This table gives the formation energy and band gap of 13 crystals of space group Pm that contain oxygen. The figures were calculated, using LDA within VASP. We include the mean atomic mass for comparison, but it is derived from the formula rather than from the calculations.

```
crystal	formation energy (eV/atom)	band gap (eV)	mean atomic mass (u)
LaLu2YO6	-3.955	3.6	67
BaCaHf2O6	-3.734	3.3	63
BaCaZr2O6	-3.631	3.0	46
TaNb3O10	-2.961	2.6	44
BaCaTi2O6	-3.518	2.0	37
HfWO5	-2.966	1.4	63
MgCdSn2O4	-1.731	0.5	55
SiGePb2O8	-1.754	0.3	54
SrCuSO	-1.535	0.0	50
TaNbV2O8	-2.916	0.0	42
Hf2NbWO8	-3.190	0.0	63
MgZn2CuO4	-1.732	0.0	35
HfTiNbWO8	-3.106	0.0	53
```

The band gap and the formation energy tend to move in opposite directions: a larger band gap mostly goes with a lower formation energy. One case running against this is MgCdSn2O4, whose band gap (0.5 eV) exceeds that of Hf2NbWO8 (0.0 eV) while its formation energy (-1.731 eV/atom) is higher than that of Hf2NbWO8 (-3.190 eV/atom). A further exception is SiGePb2O8, which has a larger band gap than HfTiNbWO8 (0.3 eV compared with 0.0 eV) but a higher formation energy (-1.754 eV/atom compared with -3.106 eV/atom). The 3 crystals that contain calcium have a mean band gap of 2.8 eV, the others a mean of 0.8 eV. The series BaCaTi2O6 2.0 eV, BaCaZr2O6 3.0 eV, BaCaHf2O6 3.3 eV replaces one element by the next one down its group, and the band gap grows each time. Measured band gaps are usually larger than those obtained with LDA.